### Films that contain hafnium, with computed electron affinity and band gap

The table below lists the electron affinity and band gap of 6 films that contain hafnium, as calculated with PBEsol in GPAW.

| crystal | crystal structure | film | electron affinity (eV) | band gap (eV) |
|---|---|---|---|---|
| Hf3Sn3Se2S10(110) | – | 8 Å, Se at the surface | 5.317 | 0.73 |
| HfGeO4(100) | I-4m2 | 7.7 Å | 3.933 | 2.75 |
| HfTiO4(100) | Pmma | 7.8 Å | 4.373 | 2.42 |
| HfTiSe4(110) | I4_1/amd | 12.5 Å | 5.153 | 0.76 |
| Hf2SeO3(100) | – | 10 Å, Se at the surface | 4.911 | 0.73 |
| ZrHfO4(010) | P2_1/m | 5.2 Å | 2.415 | 2.99 |

If the crystals are compared pairwise, the one with the larger band gap mostly has the smaller electron affinity. The trend does not hold for HfTiSe4(110) and Hf2SeO3(100): although HfTiSe4(110) has the larger band gap of the two (0.76 eV against 0.73 eV), its electron affinity of 5.153 eV is larger than the 4.911 eV of Hf2SeO3(100). Averaged over the 3 crystals that contain selenium, the band gap comes to 0.74 eV, against 2.72 eV for the crystals that do not.